Calculation record: maximum atomic spin moments of crystals that contain titanium

Listed below are 11 crystals that contain titanium with their maximum atomic spin moments, calculated in Quantum ESPRESSO 7.5 at the LDA level. All calculations start from structures relaxed earlier with PBE. The calculations do not determine the mean atomic mass, which the formula gives.

| crystal | mean atomic mass (u) | max. spin moment of an atom (μB) |
|---|---|---|
| TiFeO3 (R3c) | 30.34 | 3.374 |
| Ti2CrN3 (Immm) | 31.63 | 1.760 |
| TiMn2B6 (R-3m) | 24.73 | 1.673 |
| TiVO3 (R3c) | 29.36 | 1.337 |
| Ti2NbVO8 (C2/m) | 30.63 | 1.204 |
| TiCo4W (P-6m2) | 77.91 | 0.765 |
| Ti2TaCo8W (P3m1) | 77.67 | 0.724 |
| ZrTiNbO6 (P3m1) | 36.44 | 0.343 |
| TiNb2RuO8 (P2/m) | 38.56 | 0.284 |
| TiNb3Co8 (P-4m2) | 66.50 | 0.071 |
| TiIn (CsCl type) | 81.34 | 0.001 |

In the table, the maximum atomic spin moment of TiFeO3 (3.374 μB) is the largest, and that of TiIn (0.001 μB) the smallest. In most cases, a higher mean atomic mass goes with a smaller maximum atomic spin moment. The tendency does not hold for TiCo4W compared with TiNb2RuO8. Although the mean atomic mass of TiCo4W is higher, at 77.91 u against 38.56 u, its maximum atomic spin moment of 0.765 μB is larger than the 0.284 μB of TiNb2RuO8. For the 4 crystals that contain niobium, the mean maximum atomic spin moment is 0.475 μB. The remaining entries average 1.376 μB. TiFeO3 and Ti2NbVO8 have nearly the same mean atomic mass (30.34 u and 30.63 u) but clearly different maximum atomic spin moments (3.374 μB and 1.204 μB).